Minimum direct gaps of crystals that contain oxygen

This table gives calculated values of the minimum direct gaps for 11 crystals that contain oxygen. The calculations used HSEsol as implemented in VASP. The crystal structures had been relaxed with PBEsol before these calculations. Unlike the other columns, the mean atomic mass is not calculated but taken from the formula of each crystal.

| crystal | minimum direct gap (eV) | mean atomic mass (u) |
|---|---|---|
| Bi2SeO2 (I4/mmm) | 2.174 | 106 |
| Ba2CuClO2 (R-3m) | 3.866 | 68 |
| LuGaO3 (R-3) | 5.765 | 59 |
| Ba3Ti2PbO9 (Cmmm) | 3.212 | 57 |
| AlBiO3 (R3c) | 4.200 | 57 |
| SnO2 (P6_222) | 3.698 | 50 |
| LaYGa2O6 (R32) | 5.653 | 46 |
| AlGa2InO6 (P-3m1) | 3.882 | 38 |
| Sc2AlGaO6 (R3) | 6.417 | 28 |
| Al2O3 (C2/m) | 6.667 | 20 |
| CO2 (Fd-3m) | 5.907 | 15 |

The minimum direct gap and the mean atomic mass broadly move in opposite directions: where the minimum direct gap is larger, the mean atomic mass is mostly lower. LuGaO3 and SnO2 go against this tendency. The minimum direct gap of LuGaO3 is larger (5.765 eV against 3.698 eV), while its mean atomic mass is higher: 59 u against 50 u. Among these crystals, the minimum direct gap is largest for Al2O3 and smallest for Bi2SeO2, at 6.667 eV and 2.174 eV respectively.